# Calculated lattice parameter c, density and volume per atom, crystals with the hcp structure

For 11 crystals with the hcp structure I ran PET-MAD-S 1.6 calculations in UPET 0.3.1. The table gives the resulting lattice parameter c, density and volume per atom.

```
crystal  c (Å)  density (g/cm³)  volume per atom (Å³)
Nb        5.32              8.3                  18.7
Sn        5.59              7.3                  27.1
Re        4.47             21.0                  14.7
V         4.73              6.2                  13.7
Cd        5.93              8.4                  22.3
Au        4.90             18.3                  17.9
Rh        4.37             12.3                  13.8
Zn        5.33              7.2                  15.1
Al        4.66              2.8                  16.0
Tl        5.70             11.3                  30.1
Hf        5.08             13.2                  22.5
```

Sorting by lattice parameter c gives no clear order in the density.